Data on band gap, electron affinity, ionisation energy and surface energy for films with (11-20) faces

We report the calculated band gap, electron affinity, ionisation energy and surface energy of 18 films with (11-20) faces. All values come from WC runs in SIESTA 5.4.2.

```
crystal,crystal structure,film,band gap (eV),electron affinity (eV),ionisation energy (eV),surface energy (J/m²)
AgInTe2(11-20),R3m,7.0 Å,0.34,4.60,4.94,0.269
In2PN(11-20),P3m1,7.8 Å,0.74,4.51,5.25,0.510
InBP2(11-20),R3m,7.4 Å,0.61,4.39,4.99,0.269
MgSnN2(11-20),P-6m2,3.7 Å,0.37,4.28,4.65,1.163
Bi(11-20),R-3m,6.9 Å,0.28,4.19,4.47,0.516
MgGeSb2(11-20),P3m1,4.4 Å,0.85,4.17,5.01,0.336
Sn2SbCl(11-20),R-3m,4.5 Å,0.20,4.11,4.31,0.342
SnPbSeS(11-20),R3m,6.3 Å,0.32,3.94,4.25,0.554
CaHgI2F2(11-20),R-3m,5.9 Å,2.00,3.72,5.72,0.290
SnPbTeS(11-20),R3m,8.6 Å,0.86,3.70,4.56,0.360
CdZnS2(11-20),R3m,6.0 Å,2.25,3.59,5.84,0.540
Zn2TeS(11-20),R3m,8.1 Å,1.99,3.55,5.54,0.302
MgZn2N2(11-20),P-3m1,6.6 Å,0.68,3.50,4.18,1.768
ZnCdTeSe(11-20),R3m,4.4 Å,2.33,3.23,5.56,0.333
Mg2Zn2SeS3(11-20),P3m1,5.9 Å,2.92,2.99,5.91,0.603
SrCuSb(11-20),P6_3/mmc,8.9 Å,0.96,2.54,3.50,1.005
LuF3(11-20),P-3m1,5.8 Å,6.46,1.30,7.76,0.583
LaOF(11-20),R-3m,8.0 Å,4.28,0.37,4.65,0.968
```

Crystals with a larger band gap tend to have a higher ionisation energy as well. Compared with AgInTe2(11-20), SrCuSb(11-20) has a larger band gap, 0.96 eV against 0.34 eV, and nevertheless a lower ionisation energy, 3.50 eV against 4.94 eV. The 3 crystals that contain fluorine have a mean ionisation energy of 6.04 eV, the others one of 4.86 eV. LuF3(11-20) has the highest ionisation energy in the table at 7.76 eV, while SrCuSb(11-20) has the lowest at 3.50 eV.